For this sheet I ran PBE calculations in CP2K on 10 crystals of three elements. The table gives the resulting mean nearest-neighbour distance and density. I obtained the mean atomic mass from the formula of each crystal, not from the calculations.

| crystal | mean atomic mass (u) | mean nearest-neighbour distance (Å) | density (g/cm³) |
|---|---|---|---|
| NbAlB4 (Pmmm) | 27 | 1.9622 | 5.07 |
| NaAgO (half-Heusler) | 49 | 2.4805 | 5.19 |
| GaInN2 (Cm) | 53 | 2.0315 | 6.32 |
| AlBiO3 (R3m) | 57 | 1.9692 | 8.21 |
| CoNiGe4 (P4/mmm) | 68 | 2.4741 | 7.21 |
| ScTaAl2 (Pmn2_1) | 70 | 2.6488 | 6.20 |
| Al2BiP (R3m) | 73 | 2.4921 | 4.60 |
| Al5InSb6 (P31m) | 82 | 2.7115 | 4.34 |
| YNiSb (half-Heusler) | 90 | 2.7618 | 6.90 |
| SnPb3Se4 (P4/mmm) | 132 | 3.0817 | 7.37 |

The density is highest for AlBiO3, with 8.21 g/cm³, and lowest for Al5InSb6, with 4.34 g/cm³. I looked for a connection between the mean atomic mass and the density but see none that is clear.